This table gives calculated values of the mean nearest-neighbour distance and density of states near the Fermi level for 9 crystals of space group I4/mmm that contain silicon. The calculations used PBEsol as implemented in GPAW. Unlike the other columns, the mean atomic mass is not calculated but taken from the formula of each crystal.

| crystal | mean nearest-neighbour distance (Å) | mean atomic mass (u) | DOS within 0.2 eV of the Fermi level (states/eV per atom) |
|---|---|---|---|
| Co2RuSi6 | 2.3159 | 43.0 | 0.40 |
| ScCo2Si2 | 2.3579 | 43.8 | 0.50 |
| LaSi2 | 2.4745 | 65.0 | 0.49 |
| LuIr2Si2 | 2.5072 | 123.1 | 0.33 |
| Co2NiSi6 | 2.2987 | 38.3 | 0.24 |
| CoPt2Si6 | 2.3996 | 68.6 | 0.17 |
| LaMn2Si2 | 2.5087 | 61.0 | 0.59 |
| LaCo2Si2 | 2.4425 | 62.6 | 0.76 |
| YCo2Si2 | 2.3994 | 52.6 | 0.56 |

Among these crystals, the mean nearest-neighbour distance is largest for LaMn2Si2 and smallest for Co2NiSi6, at 2.5087 Å and 2.2987 Å respectively. There is a tendency for a larger mean nearest-neighbour distance to go with a higher mean atomic mass. One counterexample is LaMn2Si2, whose mean nearest-neighbour distance of 2.5087 Å is larger than that of CoPt2Si6 (2.3996 Å), although its mean atomic mass, 61.0 u, is lower than the 68.6 u of CoPt2Si6. Along ScCo2Si2 2.3579 Å, YCo2Si2 2.3994 Å, LaCo2Si2 2.4425 Å, one element changes down a single group, and each step brings a larger value of the mean nearest-neighbour distance. LuIr2Si2 and LaMn2Si2 have nearly the same mean nearest-neighbour distance (2.5072 Å and 2.5087 Å) but clearly different values of the mean atomic mass: 123.1 u and 61.0 u.